**Crystals that contain silicon and their formation energy, density and mean nearest-neighbour distance**

Listed here are 8 crystals that contain silicon with their formation energy, density and mean nearest-neighbour distance, calculated with r2SCAN in VASP. The mean atomic mass is not a calculated result. It follows from the formula.

| crystal | formation energy (eV/atom) | mean atomic mass (u) | density (g/cm³) | mean nearest-neighbour distance (Å) |
|---|---|---|---|---|
| Ta2Ru3MoSi3 (Amm2) | -0.576 | 94 | 10.84 | 2.494 |
| Ti4Ta2WMoSi8 (Amm2) | -0.326 | 66 | 7.35 | 2.612 |
| Si3As4 (P6_3/m) | 0.186 | 55 | 3.68 | 2.369 |
| Ti2Ni2SiGe (P2_1/m) | -0.793 | 52 | 6.50 | 2.407 |
| HfSiGeSnO8 (Cmmm) | -2.526 | 44 | 7.00 | 1.863 |
| Si3Sn3N8 (P-6) | -0.471 | 39 | 4.99 | 1.817 |
| Si3Ge (R3m) | 0.009 | 39 | 3.15 | 2.365 |
| SiC3 (P3m1) | 0.411 | 16 | 3.28 | 1.650 |

The density ranges from 3.15 g/cm³ for Si3Ge to 10.84 g/cm³ for Ta2Ru3MoSi3. In general, a higher density goes with a higher mean atomic mass, with some exceptions.

For HfSiGeSnO8 and Si3As4 the order is not as expected. HfSiGeSnO8 has a higher density (7.00 g/cm³ against 3.68 g/cm³) and a lower mean atomic mass (44 u against 55 u). The lower density of Si3As4 relative to HfSiGeSnO8 comes from the room its atoms take up. Its volume per atom is 24.774 Å³, compared with 10.389 Å³ for HfSiGeSnO8. This outweighs the higher mean atomic mass of Si3As4. Some of these crystals exist only on paper. The calculations do not show whether all of them can be made.